## Calculated shear modulus, elastic constant C11 and bulk modulus of crystals that contain oxygen

The shear modulus, elastic constant C11 and bulk modulus shown below were computed for 9 crystals that contain oxygen using PBEsol in VASP 6.6.1.

```
crystal                    shear modulus (GPa)  C11 (GPa)  bulk modulus (GPa)
K2TaVO6 (Fm-3m)                          112.5     348.36              195.16
ScGa2InO6 (P3m1)                          56.5     263.00              178.73
MgSnO3 (cubic perovskite)                 73.6     321.21              166.54
CaTaNO2 (P4mm)                            61.4     332.51              129.95
Ba2TiPbO6 (P4/mmm)                        87.5     267.95              147.14
RbClO4 (P4_2/nmc)                          4.8      28.03               14.70
YTaSiGeO8 (I-4)                           80.9     381.92              218.38
Li3PO4 (I-42m)                            44.2     122.00               77.74
ScAlBi2O6 (R-3)                           78.0     261.07              127.00
```

Crystals with a higher elastic constant C11 tend to have a higher shear modulus as well. Among the departures from this tendency is CaTaNO2. Its elastic constant C11 of 332.51 GPa exceeds the 267.95 GPa of Ba2TiPbO6, whereas its shear modulus (61.4 GPa) is lower than the 87.5 GPa found for Ba2TiPbO6. The shear modulus ranges from 4.8 GPa for RbClO4 to 112.5 GPa for K2TaVO6. For the 3 entries that contain tantalum, the mean shear modulus comes to 84.9 GPa. The other entries average 57.4 GPa.